**Calculated band gap and elastic constant C13 for crystals that contain arsenic**

We calculated band gap and elastic constant C13 for 7 crystals that contain arsenic with PBEsol in Quantum ESPRESSO 7.5, and the results are collected in the table below. Mean atomic mass is listed for reference only. It comes from the formula, not from the calculations.

| crystal | band gap (eV) | mean atomic mass (u) | C13 (GPa) |
|---|---|---|---|
| NbAs (WC type) | 0.000 | 84 | 144.7 |
| B4AsPN2 (P-42m) | 0.000 | 22 | 113.2 |
| AlGa2As2N (I-4m2) | 0.000 | 55 | 68.3 |
| SrCa2AsN (P4/mmm) | 0.228 | 51 | 17.1 |
| Al4Sb3As (P3m1) | 0.268 | 69 | 28.9 |
| Li4AsCl (R-3m) | 0.335 | 23 | 7.0 |
| GaAlAs2 (I-42d) | 1.164 | 62 | 52.2 |

The highest elastic constant C13 in the table belongs to NbAs, at 144.7 GPa, and the lowest to Li4AsCl, at 7.0 GPa. In most cases a higher elastic constant C13 goes along with a smaller band gap. GaAlAs2 and SrCa2AsN are a case where it does not hold. GaAlAs2 has 52.2 GPa for elastic constant C13 and SrCa2AsN has 17.1 GPa, yet the band gap of GaAlAs2 is larger, at 1.164 eV against 0.228 eV. Keep in mind that PBEsol tends to give band gaps below the measured values.